## Computed formation energy, lattice parameter a and density of states near the Fermi level across crystals of space group P4/mmm that contain sulfur

This table covers 7 crystals of space group P4/mmm that contain sulfur. Their formation energy, lattice parameter a and density of states near the Fermi level come from WC calculations run in SIESTA.

```json
[
  {"crystal": "Al2TeS", "formation energy (eV/atom)": -0.40, "a (Å)": 3.93, "DOS within 0.2 eV of the Fermi level (states/eV per atom)": 0.3},
  {"crystal": "RbLaSn2S6", "formation energy (eV/atom)": -0.98, "a (Å)": 4.94, "DOS within 0.2 eV of the Fermi level (states/eV per atom)": 0.2},
  {"crystal": "CsLaSn2S6", "formation energy (eV/atom)": -1.01, "a (Å)": 4.97, "DOS within 0.2 eV of the Fermi level (states/eV per atom)": 0.2},
  {"crystal": "KLaSn2S6", "formation energy (eV/atom)": -0.96, "a (Å)": 4.93, "DOS within 0.2 eV of the Fermi level (states/eV per atom)": 0.2},
  {"crystal": "NaLaSn2S6", "formation energy (eV/atom)": -0.87, "a (Å)": 4.90, "DOS within 0.2 eV of the Fermi level (states/eV per atom)": 0.2},
  {"crystal": "Ga2TeS", "formation energy (eV/atom)": -0.34, "a (Å)": 3.95, "DOS within 0.2 eV of the Fermi level (states/eV per atom)": 0.3},
  {"crystal": "La2NiSiS6", "formation energy (eV/atom)": -1.27, "a (Å)": 4.57, "DOS within 0.2 eV of the Fermi level (states/eV per atom)": 0.3}
]
```

Crystals with a larger lattice parameter a mostly have a lower density of states near the Fermi level.